Listed here are 9 films that contain vanadium together with their surface energy and mean nearest-neighbour distance, which were obtained from r2SCAN+D3(BJ)-ATM calculations in the unnamed code.

| crystal | crystal structure | film | surface energy (J/m²) | mean nearest-neighbour distance (Å) |
|---|---|---|---|---|
| Mg4VO5(001) | I4/m | 6.4 Å | 1.34 | 2.0836 |
| V8Au(101) | I4/mmm | 11.6 Å | 2.98 | 2.4556 |
| ScVO4(001) | I4_1/a | 13.2 Å | 0.86 | 1.7881 |
| VB2(10-11) | P6/mmm | 7.8 Å | 2.49 | 1.8676 |
| V5S4(101) | I4/m | 5.9 Å | 1.87 | 2.2891 |
| VO2(110) | P4_2/mnm | 6.4 Å | 0.46 | 1.8027 |
| NbVO5(010) | Cm | 7.4 Å | 0.61 | 1.7266 |
| BiVO4(101) | I4_1/a | 14.0 Å | 0.57 | 1.7982 |
| VGe2(11-20) | P6_222 | 4.0 Å | 1.43 | 2.4718 |

Of all entries, VO2(110) has the lowest surface energy at 0.46 J/m², whereas V8Au(101) reaches 2.98 J/m², the highest surface energy listed. Crystals with a larger mean nearest-neighbour distance tend to have a higher surface energy as well. This does not hold for VO2(110) compared with ScVO4(001). With a larger mean nearest-neighbour distance, 1.8027 Å versus 1.7881 Å, VO2(110) nonetheless has a lower surface energy, 0.46 J/m² versus 0.86 J/m². A further counterexample is given by VGe2(11-20) relative to VB2(10-11). Here the larger mean nearest-neighbour distance belongs to VGe2(11-20) (2.4718 Å vs. 1.8676 Å), and yet VGe2(11-20) has a lower surface energy, 1.43 J/m² as opposed to 2.49 J/m².